Change in volume per atom and distance to the site's neighbours, computed for point defects in crystals that contain indium

Values of change in volume per atom and distance to the site's neighbours for 11 point defects in crystals that contain indium are given below. They were computed with the chgnet package using CHGNet 0.3.0.

| crystal | crystal structure | defect | change in volume (%) | mean distance to neighbours (Å) |
|---|---|---|---|---|
| Sc5In2N7 | R-3m | 6.67% Ti | −0.699 | 2.17 |
| In2AsN | P3m1 | 12.5% Cd | −0.485 | 2.32 |
| GaInAs2 | P3m1 | S-doped, cell of 36 atoms | −0.392 | 2.60 |
| GaIn3As4 | R3m | Cd-doped, cell of 32 atoms | −0.080 | 2.67 |
| InPd | P4/mmm | 12.5% Hg, +1% biaxial strain in the (001) plane | 0.279 | 2.99 |
| AlInCu2O4 | P-6m2 | 4.17% N | 0.421 | 1.93 |
| InN | wurtzite | 12.5% Cd | 0.435 | 2.25 |
| In5SbAs4 | I-4m2 | 10% Sn | 0.482 | 2.69 |
| GaInO3 | R32 | 8.33% N | 0.552 | 2.08 |
| InBPN | P3m1 | 11.1% Sn | 2.667 | 2.40 |
| MgAlInO4 | R3m | Au-doped, cell of 28 atoms | 3.061 | 2.24 |

Change in volume per atom: maximum 3.061 % for Au-doped MgAlInO4, minimum −0.699 % for Sc5In2N7 with 6.67% Ti. The values of change in volume per atom give no clear indication of distance to the site's neighbours here.